# Computed minimum direct gap and effective electron mass for a set of single layers

For each of the 11 single layers below, the minimum direct gap and effective electron mass were calculated with PBE+D3, using CP2K. The crystal structures were relaxed beforehand with PBE+D3(BJ).

```
crystal        minimum direct gap (eV)  electron mass (mₑ)
Hg2GeO4                           2.67                0.61
InClO                             2.87                0.39
SnS2                              1.85                0.37
GeP                               1.83                0.26
In2SeS                            1.83                0.22
In6Se5S                           1.71                0.19
GaIn3Se4                          1.72                0.18
Ga3InSe4                          1.89                0.16
GaSe                              2.11                0.16
Bi2Sb2Te2Se3S                     1.30                0.11
CaBiS2F                           0.72                0.10
```

Where the effective electron mass is larger, the minimum direct gap is usually larger too, although the relation is not strict. Compare GeP and GaSe: the effective electron mass is larger for GeP (0.26 mₑ as opposed to 0.16 mₑ), yet the minimum direct gap of GeP is smaller, at 1.83 eV against 2.11 eV.